**On the density, effective electron mass and effective hole mass of crystals that contain oxygen**

For 6 crystals that contain oxygen, the table gives the density, effective electron mass and effective hole mass as calculated with optB86b-vdW in VASP 6.6.1.

| crystal | structure | density (g/cm³) | electron mass (mₑ) | hole mass (mₑ) |
|---|---|---|---|---|
| HfPbSO2 | P4/mmm | 8.639 | 0.2 | 0.296 |
| Si2GeSnO8 | P2/m | 5.543 | 0.3 | 1.334 |
| SnO2 | rutile | 6.741 | 0.2 | 1.432 |
| TiO2 | I4_1/amd | 3.849 | 0.6 | 1.437 |
| CO2 | Cmce | 1.732 | 0.7 | 2.872 |
| Ga3In3WO12 | R3 | 7.060 | 0.3 | 4.488 |

With 8.639 g/cm³, HfPbSO2 has the highest density of all, while the density of CO2, 1.732 g/cm³, is the lowest in the table. As a tendency, the density is lower in those crystals whose effective electron mass is larger. Compare Ga3In3WO12 and SnO2: the first has the larger effective electron mass, 0.3 mₑ against 0.2 mₑ, but its density is higher, 7.060 g/cm³ against 6.741 g/cm³.